Minimum direct gap, ionisation energy and electron affinity of films that contain oxygen

The table below lists the minimum direct gap, ionisation energy and electron affinity of 9 films that contain oxygen, all calculated with HSE06 in VASP. The crystal structures themselves had been relaxed beforehand with a different method, PBEsol.

| crystal | crystal structure | film | minimum direct gap (eV) | ionisation energy (eV) | electron affinity (eV) |
|---|---|---|---|---|---|
| Li9CuO5(311) | – | 14 Å, Cu at the surface | 3.5 | 4.06 | 1.0 |
| KScO2(11-20) | R-3m | 9.6 Å | 3.7 | 4.74 | 1.0 |
| CdO(110) | rock salt | 11.7 Å | 0.5 | 5.55 | 5.1 |
| Mg3ZnO4(11-20) | R-3m | 6.0 Å | 2.9 | 5.80 | 2.9 |
| Mg2ZnCdO4(11-20) | P3m1 | 8.3 Å | 3.1 | 6.62 | 3.6 |
| LiGaO2(001) | I4_1/amd | 8.5 Å | 3.7 | 6.73 | 3.6 |
| MgZnO2(11-20) | P3m1 | 6.5 Å | 3.9 | 6.95 | 3.1 |
| TiO2(001) | Pbcn | 4.9 Å | 4.0 | 8.03 | 4.0 |
| GeO2(100) | P4_32_12 | 7.5 Å | 4.5 | 8.96 | 4.5 |

There is a tendency for a larger minimum direct gap to go with a higher ionisation energy. It is a tendency, not a strict rule. An example that does not fit is KScO2(11-20), whose minimum direct gap of 3.7 eV is larger than the 3.1 eV of Mg2ZnCdO4(11-20), while its ionisation energy, at 4.74 eV, is lower than the 6.62 eV of Mg2ZnCdO4(11-20). Li9CuO5(311) and CdO(110) go against the trend as well. The minimum direct gap of Li9CuO5(311) is larger (3.5 eV compared with 0.5 eV), but its ionisation energy (4.06 eV) is lower than that of CdO(110) (5.55 eV). GeO2(100) has the largest minimum direct gap in the table, at 4.5 eV. The smallest minimum direct gap belongs to CdO(110), at 0.5 eV.